The table below lists the density and mean nearest-neighbour distance of 6 crystals that contain iron, which I calculated with PBEsol in VASP.

```
crystal            density (g/cm³)  mean nearest-neighbour distance (Å)
BaMgFeH6 (F-43m)              3.93                               1.8094
LaFe3B4O12 (R32)              4.40                               1.5188
FeAs (P6_3/mmc)               6.58                               2.3122
Fe2B (I4/mcm)                 7.87                               2.1148
Hf2FeNiO6 (R3)                8.42                               2.0348
FeNi2Sb (Heusler)             9.43                               2.5645
```

FeNi2Sb has the largest mean nearest-neighbour distance in the table, at 2.5645 Å, while the smallest mean nearest-neighbour distance, 1.5188 Å, belongs to LaFe3B4O12. Crystals with a higher density tend to have a larger mean nearest-neighbour distance as well, although the trend is not without exceptions. For Hf2FeNiO6 and FeAs, the trend is reversed: Hf2FeNiO6 has the higher density of the two (8.42 g/cm³ and 6.58 g/cm³), but the mean nearest-neighbour distance of Hf2FeNiO6 (2.0348 Å) is smaller than that of FeAs (2.3122 Å).